# Formation energy, mean nearest-neighbour distance and density of crystals of two elements

Below are 13 crystals of two elements with their formation energy, mean nearest-neighbour distance and density. The values come from calculations with SevenNet-0, run in SevenNet 0.13.0.

```
crystal  structure  formation energy (eV/atom)  mean nearest-neighbour distance (Å)  density (g/cm³)
Co3Ir         Pmm2                      0.0414                                2.500            13.08
TaNb          Cmme                     −0.0092                                2.820            12.43
RhRu          P2/m                      0.0453                                2.671            11.99
RuGe         P2_13                     −0.3502                                2.461             9.82
FeCo5           Cm                      0.0025                                2.450             8.80
FeNi       WC type                     −0.0135                                2.509             8.51
TiMo     CsCl type                     −0.3661                                2.739             7.55
Ga4Ni3        C2/m                     −0.3448                                2.416             7.44
SbO2      fluorite                     −1.0251                                2.281             6.99
SnC         P6_3mc                      0.7401                                2.200             6.61
NbS      NiAs type                     −0.8979                                2.540             6.54
SiSn3        I-42d                      0.1858                                2.832             6.17
TiGe         I-4m2                     −0.3546                                2.599             5.88
```

The density ranges from 5.88 g/cm³ for TiGe to 13.08 g/cm³ for Co3Ir. In this table, the density does not follow the formation energy in any clear way. For RuGe, the formation energy is −0.3502 eV/atom and the density is 9.82 g/cm³. For TiGe, they are −0.3546 eV/atom and 5.88 g/cm³. So the formation energy matches closely, but the density clearly differs.